**Calculated transverse speed of sound and density of crystals that contain zirconium**

This table summarises the transverse speed of sound and density of 14 crystals that contain zirconium. Each value comes from a SevenNet-0 calculation run in SevenNet 0.13.0.

```
crystal,transverse speed of sound (km/s),density (g/cm³)
ZrHf3Ti2N6 (C2/m),3.30,10.0
ZrHfSeC (R3m),2.81,9.1
ZrWSi2 (Pmc2_1),2.37,8.6
ZrCo2 (cubic Laves),2.32,8.4
ZrHfTi2N4 (P4mm),3.84,8.0
Zr3Hf2O10 (C2/m),3.54,7.8
Zr2Nb3N5 (C2/m),3.25,7.6
Ba3ZrHf2O9 (P4/mmm),3.57,7.4
ZrAs (rock salt),2.55,6.7
ZrC (rock salt),4.84,6.5
ZrHfSi4 (P2/c),2.78,6.5
Zr10Al3As3 (P-62m),2.07,6.2
Y3ScZrHfO10 (Cm),3.12,5.0
MgZr2O5 (Cmcm),3.58,4.3
```

Of the crystals listed, ZrC has the highest transverse speed of sound (4.84 km/s) and Zr10Al3As3 the lowest (2.07 km/s). Sorting by transverse speed of sound does not bring the density into any recognisable order.